### Computed net spin moment per atom and mean nearest-neighbour distance: crystals that contain chromium

The table lists the net spin moment per atom and mean nearest-neighbour distance of 18 crystals that contain chromium, as calculated with PBE in VASP 6.6.1.

| crystal | net moment per atom (μB) | mean nearest-neighbour distance (Å) |
|---|---|---|
| Cr6CoCu (P-6m2) | 0.114 | 2.4780 |
| CrSnF6 (R-3) | 0.464 | 1.9800 |
| YCrO3 (Pnma) | 0.600 | 2.0483 |
| CrPtSe2 (P-3m1) | 0.745 | 2.6262 |
| MnCr2O4 (spinel) | 0.143 | 2.0110 |
| ZrCrN2 (P-6m2) | 0.729 | 2.1219 |
| CrC (rock salt) | 0.690 | 2.0320 |
| ZrCrRu2 (P4/mmm) | 0.555 | 2.6814 |
| MnCrSO (Pm) | 0.022 | 2.0384 |
| MnCrS4 (Cmmm) | 0.829 | 2.3051 |
| ZrHfCr4N6 (P3m1) | 0.841 | 2.1234 |
| CrGaFeCu (P4mm) | 0.000 | 2.5331 |
| CrSnS4 (Cmmm) | 0.352 | 2.3963 |
| SrCr2As2 (I4/mmm) | 0.000 | 2.6474 |
| ZrCrN2 (P4/mmm) | 0.734 | 2.2045 |
| NaCrO2 (C2/m) | 0.000 | 2.1119 |
| Cr3Co3Bi2 (P-6m2) | 0.367 | 2.4715 |
| VCrS4 (Cmmm) | 0.486 | 2.3150 |

Between mean nearest-neighbour distance and net spin moment per atom, no clear connection can be made out for these crystals.